We calculated the transverse speed of sound and Young's modulus of 12 crystals that contain titanium. The calculations used PET-OMat-S and were run in UPET.

| crystal | structure | transverse speed of sound (km/s) | Young's modulus (GPa) |
|---|---|---|---|
| Ti2AlN3 | C2/m | 5.90 | 420 |
| TiAl6Mo | C2/m | 4.64 | 214 |
| TiRu | CsCl type | 3.58 | 277 |
| Ti2SiC | Pmn2_1 | 4.43 | 228 |
| TiNb2CN2 | P-3m1 | 4.40 | 350 |
| HfTi5N6 | P2/m | 4.66 | 379 |
| SrTiZnNi2 | Amm2 | 1.90 | 54 |
| Ti3Nb3SnSb | R3 | 2.19 | 98 |
| Ti2CrSiC4 | P3m1 | 4.09 | 174 |
| TiTaC2 | P4/mmm | 4.38 | 459 |
| TiCoCu | Imma | 2.89 | 162 |
| Ti2NbN3 | P-3m1 | 4.55 | 336 |

The Young's modulus is highest for TiTaC2 (459 GPa) and lowest for SrTiZnNi2 (54 GPa). Crystals with a higher Young's modulus mostly have a higher transverse speed of sound as well. An exception to the trend: TiTaC2 has a higher Young's modulus than TiAl6Mo (459 GPa against 214 GPa), but a lower transverse speed of sound (4.38 km/s against 4.64 km/s). Of the crystals in the table, 4 contain nitrogen. They average 371 GPa in Young's modulus. The remaining crystals average 208 GPa.